# A table of volume per atom and density for crystals that contain silver

For 8 crystals that contain silver, the following table gives the volume per atom and density as calculated with MS-B86bl in VASP 6.6.1.

```
crystal,volume per atom (Å³),density (g/cm³)
AgAu (R-3m),17.1,14.8
AgPt (P4/mmm),15.9,15.8
Zr3Ag (I4/mmm),21.2,7.5
Zr2Ti2CuAg (P4mm),18.3,6.8
Ag8Sn (I4/mmm),17.8,10.2
ZrTiAg (P4/nmm),19.1,7.1
Ag4Au4Sn (Imm2),17.7,14.0
AgPt (P4/nmm),15.9,15.9
```

As a rule of thumb, the density tends to be lower where the volume per atom is larger. There are exceptions. Zr3Ag goes against this: its volume per atom is larger than that of Zr2Ti2CuAg (21.2 Å³ against 18.3 Å³), yet its density is higher (7.5 g/cm³ against 6.8 g/cm³). The larger volume per atom of Zr3Ag would suggest a lower density, yet it is denser than Zr2Ti2CuAg. The explanation lies in the atomic masses: on average 95 u for Zr3Ag and 75 u for Zr2Ti2CuAg. As density is mean atomic mass over volume per atom, the heavier atoms decide the outcome. Taking the 3 crystals that contain zirconium on their own, their volume per atom averages 19.5 Å³. For the remaining crystals the mean is 16.9 Å³.